### Computed densities of states near the Fermi level for crystals of space group P-3m1

Here we summarize PBEsol calculations in CP2K of the densities of states near the Fermi level for 16 crystals of space group P-3m1. Structure relaxation had been done separately, with PBE. Only the mean atomic mass is not a calculated result. It is obtained from the chemical formula.

| crystal | mean atomic mass (u) | DOS within 0.2 eV of the Fermi level (states/eV per atom) |
|---|---|---|
| Hf2Nb | 149.96 | 0.97 |
| CuAuSb2 | 126.01 | 0.43 |
| Al3Pt2 | 94.22 | 0.18 |
| WMoC2 | 75.95 | 0.34 |
| Ni3IrSi2 | 70.74 | 0.40 |
| HfTa2O6 | 70.71 | 0.34 |
| Al6CuPt2 | 68.40 | 0.35 |
| NbV2 | 64.93 | 1.64 |
| Ti2Nb | 62.88 | 1.36 |
| Ni3PdSi2 | 56.44 | 0.56 |
| Ni3RuSi2 | 55.55 | 0.59 |
| CoNi3Si2 | 48.53 | 0.56 |
| Co2NiSi6 | 38.34 | 0.24 |
| TiCrAlC | 34.71 | 0.48 |
| YScV2O6 | 33.17 | 0.31 |
| Ti3CN2 | 30.60 | 0.39 |

Sorting the crystals by density of states near the Fermi level does not put them in any recognizable order of mean atomic mass. The mean density of states near the Fermi level is 1.32 states/eV per atom for the 3 crystals that contain niobium and 0.40 states/eV per atom for all others.